### Crystals of four elements: formation energy, net spin moment per atom outside the frozen 4f shells and volume per atom

The formation energy, net spin moment per atom outside the frozen 4f shells and volume per atom shown below were computed for 7 crystals of four elements using PBE+U in VASP. The mean atomic mass is not a result of the calculations but follows directly from the chemical formula.

```
crystal,structure,formation energy (eV/atom),mean atomic mass (u),"net moment per atom, without frozen 4f (μB)",volume per atom (Å³)
SmMn4Cu3O12,Im-3,-1.846,38,0.8,10.3
Ba2Pr2Co4O11,I4/mmm,-2.337,51,0.6,12.8
LiDyCrO4,Pmmn,-2.773,41,0.3,11.3
BaTmFe4O7,P1,-2.274,49,0.1,14.2
EuHoReB2,Pnma,0.088,105,0.0,19.5
K3TmV2O8,P-3m1,-2.749,37,0.0,16.9
CsPrV2O7,Pmc2_1,-2.723,44,0.0,14.4
```

A larger net spin moment per atom outside the frozen 4f shells generally goes along with a smaller volume per atom in this set. An example of an exception is provided by Ba2Pr2Co4O11 and LiDyCrO4. The net spin moment per atom outside the frozen 4f shells is larger for Ba2Pr2Co4O11 (0.6 μB) than for LiDyCrO4 (0.3 μB), but the volume per atom is larger for Ba2Pr2Co4O11, at 12.8 Å³ against 11.3 Å³.